## Crystals that contain oxygen: minimum direct gaps

The table lists the minimum direct gaps of 12 crystals that contain oxygen, calculated with WC in FLEUR MaX-R8.1. Structures: relaxed with PBE before these calculations. Mean atomic mass: from the formula, not computed.

| crystal | structure | mean atomic mass (u) | minimum direct gap (eV) |
|---|---|---|---|
| RbAg3O2 | P-3m1 | 73.51 | 1.407 |
| Ba2SnO4 | I4/mmm | 65.34 | 2.699 |
| BiFeO3 | R3c | 62.56 | 1.022 |
| ZrHfSnO6 | P3m1 | 53.82 | 2.918 |
| SrSnO3 | I4/mcm | 50.87 | 1.476 |
| LuGa3O6 | Cm | 48.01 | 2.075 |
| Sr2TaAlO6 | Fm-3m | 47.92 | 3.577 |
| Hf2Ti3O10 | R-3m | 44.04 | 1.557 |
| ZrO2 | I4_1/amd | 41.07 | 4.052 |
| CaZrO3 | I4/mcm | 35.86 | 3.690 |
| CaTiO3 | Amm2 | 27.19 | 2.937 |
| Mg2ZnO3 | Immm | 27.00 | 3.237 |

- Range of the minimum direct gap: from 1.022 eV for BiFeO3 to 4.052 eV for ZrO2.
- Where the mean atomic mass is higher, the minimum direct gap is usually smaller.
- Ba2SnO4 has a higher mean atomic mass than SrSnO3 (65.34 u against 50.87 u). Its minimum direct gap is nevertheless larger: 2.699 eV against 1.476 eV.
- For LuGa3O6 and Sr2TaAlO6 the mean atomic mass agrees closely (48.01 u, 47.92 u), while the minimum direct gap differs clearly (2.075 eV, 3.577 eV).
- Averaged over the 3 crystals that contain zirconium, the minimum direct gap is 3.553 eV. Averaged over the others, it is 2.221 eV.